## Maximum atomic spin moment and band gap of crystals that contain iodine

Using CP2K 2026.2 at the PBE level, we have calculated the maximum atomic spin moment and band gap of 8 crystals that contain iodine, and the table below sets them side by side. The column for the mean atomic mass requires no calculation, as it is given by the formula of each crystal.

```
crystal	max. spin moment of an atom (μB)	band gap (eV)	mean atomic mass (u)
CsMnI3 (P6_3/mmc)	4.78	2.065	113.7
KMnI3 (P6_3/mmc)	4.76	1.926	94.9
MnSbSe2I (C2/m)	4.76	0.565	92.3
MnCdPI (P3m1)	4.28	0.000	81.3
Mn2PI (Cm)	4.19	0.484	66.9
MnNiPI (P3m1)	3.85	0.000	67.9
MnHgPI (P3m1)	3.62	0.000	103.4
CrCuAsI (R3m)	3.55	0.000	79.3
```

Although the maximum atomic spin moment of CsMnI3, 4.78 μB, is close to that of MnSbSe2I, 4.76 μB, the band gap of the two is clearly different: 2.065 eV against 0.565 eV. The table suggests that the band gap generally follows the maximum atomic spin moment: crystals whose maximum atomic spin moment is larger mostly have a band gap that is larger too. MnCdPI is one case that doesn't fit. Its maximum atomic spin moment of 4.28 μB is larger than the 4.19 μB of Mn2PI. Its band gap of 0.000 eV is smaller than the 0.484 eV of Mn2PI. Among the crystals, 4 contain phosphorus. Their band gap averages 0.121 eV, and that of the others averages 1.139 eV. Calculations with PBE usually underestimate band gaps compared with measurement.